# Calculated maximum atomic spin moment and maximum shift of a host atom of point defects in crystals that contain oxygen

Below are 7 point defects in crystals that contain oxygen with their maximum atomic spin moment and maximum shift of a host atom. All values are calculated, with r2SCAN in the unnamed plane-wave code.

| crystal | crystal structure | defect | max. spin moment of an atom (μB) | max. shift of a host atom (Å) |
|---|---|---|---|---|
| Ba2ZrSnO6 | P4/mmm | Ba vacancy, cell of 29 atoms | 0.156 | 0.117 |
| LuScB2O6 | R-3 | Lu vacancy, cell of 39 atoms | 0.227 | 0.138 |
| Ba2NbGaO6 | P4/mmm | Nb vacancy, cell of 39 atoms | 0.522 | 0.441 |
| Mg2Al3GaO8 | Cm | Al vacancy (4-fold site), cell of 55 atoms | 0.604 | 0.315 |
| ThZrTiO6 | Cm | Th vacancy, cell of 35 atoms | 0.646 | 0.383 |
| La3NbO7 | Cmcm | Nb vacancy, cell of 43 atoms | 0.855 | 0.303 |
| Ba2TiRuO6 | P4/mmm | O vacancy (next to 2 Ru), cell of 39 atoms | 1.308 | 0.098 |

The maximum atomic spin moment of the O vacancy in Ba2TiRuO6, 1.308 μB, is the largest in the table, and that of the Ba vacancy in Ba2ZrSnO6, 0.156 μB, is the smallest. In these data the maximum shift of a host atom shows no clear dependence on the maximum atomic spin moment.